## Table of band gap, electron affinity and ionisation energy for films with (110) faces that contain sulfur

The following band gap, electron affinity and ionisation energy of 8 films with (110) faces that contain sulfur were calculated with GPAW at the HSE06@PBE level. Before these calculations, all structures had been relaxed with PBE.

```json
[
  {"crystal": "Cd2TeS(110)", "crystal structure": "–", "film": "9 Å, S at the surface", "band gap (eV)": 1.6, "electron affinity (eV)": 4.411, "ionisation energy (eV)": 6.0},
  {"crystal": "Hg3TeS2(110)", "crystal structure": "–", "film": "7 Å, S at the surface", "band gap (eV)": 0.8, "electron affinity (eV)": 5.253, "ionisation energy (eV)": 6.0},
  {"crystal": "NaS2(110)", "crystal structure": "I-42d", "film": "6.9 Å", "band gap (eV)": 3.1, "electron affinity (eV)": 2.938, "ionisation energy (eV)": 6.0},
  {"crystal": "Si5Te2S8(110)", "crystal structure": "–", "film": "10 Å, Te at the surface", "band gap (eV)": 2.5, "electron affinity (eV)": 3.848, "ionisation energy (eV)": 6.3},
  {"crystal": "CdS(110)", "crystal structure": "zinc blende", "film": "8.4 Å", "band gap (eV)": 2.5, "electron affinity (eV)": 4.193, "ionisation energy (eV)": 6.7},
  {"crystal": "AgGaS2(110)", "crystal structure": "I-42d", "film": "4.1 Å", "band gap (eV)": 3.5, "electron affinity (eV)": 3.630, "ionisation energy (eV)": 7.1},
  {"crystal": "SnS2(110)", "crystal structure": "I-42d", "film": "8.7 Å", "band gap (eV)": 2.6, "electron affinity (eV)": 4.736, "ionisation energy (eV)": 7.4},
  {"crystal": "SiS2(110)", "crystal structure": "I-42d", "film": "14.0 Å", "band gap (eV)": 3.6, "electron affinity (eV)": 3.942, "ionisation energy (eV)": 7.5}
]
```

The mean ionisation energy is 6.1 eV for the 3 crystals that contain tellurium and 6.9 eV for all others. In general, the band gap is larger where the ionisation energy is higher. The tendency does not hold for CdS(110) and NaS2(110). With a higher ionisation energy (6.7 eV against 6.0 eV), CdS(110) still has a smaller band gap (2.5 eV against 3.1 eV).